# Crystals of three elements: band gaps

We report the band gaps of 16 crystals of three elements, calculated at the PBE+D3(BJ) level with SIESTA 5.4.2. The structures used here come from relaxations with PBE. No calculation enters the mean atomic mass, which is fixed by the formula.

| crystal | band gap (eV) | mean atomic mass (u) |
|---|---|---|
| LaLuO3 (Pnma) | 4.144 | 72.4 |
| Si2GeN4 (Cc) | 3.275 | 26.4 |
| LaAgO2 (P6_3/mmc) | 2.825 | 69.7 |
| Mg5Se2S3 (R3m) | 2.760 | 37.6 |
| MgGeO3 (C2/c) | 2.435 | 29.0 |
| Si7GeC8 (P3m1) | 1.954 | 22.8 |
| Zn3CdS4 (P3m1) | 1.694 | 54.6 |
| Zn2SeS (P3m1) | 1.611 | 60.4 |
| MgZn6Se7 (R3m) | 1.422 | 69.2 |
| Sr4Sb2O (I4/mmm) | 1.148 | 87.1 |
| Ga4GeS8 (C2/m) | 0.571 | 46.8 |
| CuAgS (Cmcm) | 0.328 | 67.8 |
| Al2Ga3Sb5 (I-4m2) | 0.319 | 87.2 |
| Si3GeC2 (C2) | 0.000 | 30.2 |
| In5As3P2 (R3m) | 0.000 | 86.1 |
| MgGeN2 (P3m1) | 0.000 | 31.2 |

The tabulated values show no consistent link between band gap and mean atomic mass. On average, band gap is 2.638 eV for the 4 crystals that contain oxygen and 1.161 eV for the rest.